## Table of ionisation energy and net spin moment per atom for single layers

Listed below are the ionisation energy and net spin moment per atom of 7 single layers. All values were calculated with r2SCAN in GPAW. Before the calculations, each structure was relaxed with PBE.

<table>
<tr><th>crystal</th><th>ionisation energy (eV)</th><th>net moment per atom (μB)</th></tr>
<tr><td>VBiBr6</td><td>6.553</td><td>0.25</td></tr>
<tr><td>Cu2ReBr6</td><td>5.878</td><td>0.33</td></tr>
<tr><td>CrMoGe2Se6</td><td>5.667</td><td>0.60</td></tr>
<tr><td>MnPtSe4</td><td>5.628</td><td>0.50</td></tr>
<tr><td>MnBi2Se4</td><td>5.556</td><td>0.71</td></tr>
<tr><td>VTeSe</td><td>5.443</td><td>0.33</td></tr>
<tr><td>VRhSn2Te6</td><td>5.017</td><td>0.20</td></tr>
</table>

Of all entries, MnBi2Se4 has the largest net spin moment per atom and VRhSn2Te6 the smallest net spin moment per atom, with 0.71 μB and 0.20 μB. The net spin moment per atom and the ionisation energy show no clear relation in this table. For the 4 crystals that contain selenium, the mean net spin moment per atom is 0.54 μB, compared with 0.26 μB for the rest.